**Computed work function and density of states near the Fermi level of films with (0001) faces**

The table below lists work function and density of states near the Fermi level for 6 films with (0001) faces, all calculated with r2SCAN+SOC in VASP. Structural relaxation was done separately and earlier, with PBEsol.

\begin{tabular}{lrrrr}
\hline
crystal & crystal structure & film & work function (eV) & DOS within 0.2 eV of the Fermi level (states/eV per atom) \\
\hline
Li(0001) & – & 15 Å, Li at the surface & 3.3 & 0.5 \\
Li2Mn(0001) & – & 15 Å, Mn at the surface & 3.6 & 0.5 \\
Li2Ag(0001) & – & 15 Å, Ag at the surface & 3.9 & 0.4 \\
Li2Mg(0001) & – & 15 Å, Mg at the surface & 4.0 & 0.5 \\
Ge(0001) & P6\_3/mmc & 5.0 Å & 4.3 & 0.3 \\
Ru(0001) & hcp & 12.7 Å & 5.0 & 0.9 \\
\hline
\end{tabular}

We could not find any clear link between work function and density of states near the Fermi level in these results. For work function, the range runs from 3.3 eV for Li(0001) up to 5.0 eV for Ru(0001).